Crystals of four elements, density of states near the Fermi level, mean nearest-neighbour distance and maximum atomic spin moment from calculation

We report calculated density of states near the Fermi level, mean nearest-neighbour distance and maximum atomic spin moment for 9 crystals of four elements. Calculations used PBEsol in GPAW 26.7.0.

```
crystal	DOS within 0.2 eV of the Fermi level (states/eV per atom)	mean nearest-neighbour distance (Å)	max. spin moment of an atom (μB)
FeRuBi2O6 (R3)	0.6	2.072	3.6
MnIn2FeCu4 (R-3m)	0.6	2.613	3.5
Mn6ZnSnC2 (P4/mmm)	0.8	2.063	1.7
Ba2CuMoSe6 (I4/m)	0.5	2.641	1.0
Ba2CaOsO6 (Fm-3m)	0.5	2.151	1.0
RuSnPb2O6 (P4/mmm)	0.4	2.147	0.8
SrTiCuH6 (F-43m)	0.8	1.900	0.7
Hf2CoPt3Si4 (C222)	0.5	2.430	0.6
Ti4WCN4 (P3m1)	0.6	2.118	0.3
```

No correlation between maximum atomic spin moment and density of states near the Fermi level can be identified from these values. The largest maximum atomic spin moment is found for FeRuBi2O6, the smallest maximum atomic spin moment for Ti4WCN4.

The synthesisability of these crystals is outside the scope of such calculations. Some have not been prepared and are known only theoretically.